Calculated mean nearest-neighbour distance, electron affinity and band gap of films with (100) faces

10 films with (100) faces are listed below with their mean nearest-neighbour distance, electron affinity and band gap. All values were calculated with r2SCAN+D3(BJ) in the unnamed code.

| crystal | crystal structure | film | mean nearest-neighbour distance (Å) | electron affinity (eV) | band gap (eV) |
|---|---|---|---|---|---|
| SrO2(100) | Cmcm | 12.9 Å | 1.822 | 1.321 | 3.0 |
| NaScZn4N4(100) | P2/m | 5.8 Å | 2.048 | 2.618 | 1.1 |
| ThGeO4(100) | I4_1/amd | 10.9 Å | 1.847 | 2.905 | 4.4 |
| Zn4CdTe4Se(100) | Imm2 | 4.3 Å | 2.517 | 2.949 | 2.7 |
| GaAlN2(100) | P-4m2 | 14.1 Å | 1.880 | 3.254 | 2.6 |
| BaBiClO2(100) | Cmcm | 5.8 Å | 2.421 | 3.328 | 3.1 |
| SiO2(100) | rutile | 8.4 Å | 1.725 | 3.426 | 5.7 |
| SiC(100) | C2/m | 14.9 Å | 1.727 | 3.500 | 0.7 |
| ZrTiO4(100) | Pmma | 3.9 Å | 1.896 | 4.093 | 3.3 |
| ZnO(100) | P4_2/mnm | 11.0 Å | 1.897 | 4.356 | 1.4 |

The largest band gap belongs to SiO2(100), at 5.7 eV. The smallest band gap belongs to SiC(100), at 0.7 eV. Across these crystals, the mean nearest-neighbour distance does not follow the band gap in any clear way. The 6 crystals that contain oxygen have a mean band gap of 3.5 eV, the others one of 1.8 eV.